The table below lists the densities of states near the Fermi level of 11 crystals of two elements, which we calculate with TPSS in VASP 6.6.1. A relaxation with LDA provides the crystal structures used here. The column for mean atomic mass comes from the formula alone and not from the calculations.

| crystal | structure | DOS within 0.2 eV of the Fermi level (states/eV per atom) | mean atomic mass (u) |
|---|---|---|---|
| AuSn4 | Ccce | 0.41 | 134 |
| VO2 | fluorite | 0.60 | 28 |
| InSn4 | Ccce | 0.52 | 118 |
| PdSn4 | Ccce | 0.38 | 116 |
| CoMo3 | Cmmm | 0.69 | 87 |
| PtSn4 | Ccce | 0.34 | 134 |
| CoRu2 | C2/c | 1.05 | 87 |
| RhRu2 | C2/c | 0.84 | 102 |
| TaW3 | Fm-3m | 0.38 | 183 |
| MnFe3 | C2/m | 1.63 | 56 |
| IrRu2 | C2/c | 0.77 | 131 |

The density of states near the Fermi level is highest for MnFe3, at 1.63 states/eV per atom, and lowest for PtSn4, at 0.34 states/eV per atom. On the whole, the density of states near the Fermi level falls as the mean atomic mass rises, with some exceptions. An exception is RhRu2: its mean atomic mass of 102 u is higher than that of VO2 (28 u), while its density of states near the Fermi level of 0.84 states/eV per atom is higher than that of VO2 (0.60 states/eV per atom). Splitting the table, we find a mean density of states near the Fermi level of 0.41 states/eV per atom for the 4 crystals that contain tin and of 0.85 states/eV per atom for the rest.